**Mean nearest-neighbour distance and density of states near the Fermi level of films with (11-20) faces**

This table covers 16 films with (11-20) faces. Its columns give the mean nearest-neighbour distance and density of states near the Fermi level, computed with PBEsol using VASP.

| crystal | crystal structure | film | mean nearest-neighbour distance (Å) | DOS within 0.2 eV of the Fermi level (states/eV per atom) |
|---|---|---|---|---|
| Ta2NbN3(11-20) | – | 9 Å, Nb at the surface | 2.1467 | 0.504 |
| Mg3Pb2Bi5(11-20) | – | 9 Å, Pb at the surface | 3.1380 | 0.471 |
| TaSiC2(11-20) | P3m1 | 6.4 Å | 1.8898 | 0.280 |
| Li5Cd2Pd7(11-20) | – | 10 Å, Cd at the surface | 2.5868 | 0.373 |
| TaAlSiC(11-20) | R3m | 7.6 Å | 2.1335 | 0.228 |
| ZnAu2Pd3(11-20) | – | 8 Å, Zn at the surface | 2.6235 | 0.570 |
| CoAg2Sn2(11-20) | P-6m2 | 6.6 Å | 2.6246 | 0.683 |
| TiAl2Co(11-20) | R3m | 7.1 Å | 2.4098 | 0.891 |
| CoCuSn(11-20) | P6_3/mmc | 4.2 Å | 2.5815 | 1.257 |
| NbSbF(11-20) | R3m | 4.6 Å | 2.3423 | 0.369 |
| HfTiN2(11-20) | P-6m2 | 6.1 Å | 2.0311 | 0.660 |
| HfMoN2(11-20) | P-6m2 | 7.4 Å | 2.0913 | 0.670 |
| NbVC(11-20) | P3m1 | 6.0 Å | 2.0043 | 0.959 |
| Cu2AsBr(11-20) | P3m1 | 8.9 Å | 2.3173 | 0.517 |
| AlBSbN(11-20) | R3m | 8.5 Å | 1.7848 | 0.130 |
| Li(11-20) | – | 8 Å, Li at the surface | 2.9764 | 0.555 |

Now compare the density of states near the Fermi level with the mean nearest-neighbour distance. In this table there is no clear relation between them. Group the crystals. The 3 that contain cobalt have a mean density of states near the Fermi level of 0.944 states/eV per atom. The remaining ones have a mean of 0.484 states/eV per atom. CoCuSn(11-20) has the highest density of states near the Fermi level here, 1.257 states/eV per atom. AlBSbN(11-20) has the lowest, 0.130 states/eV per atom.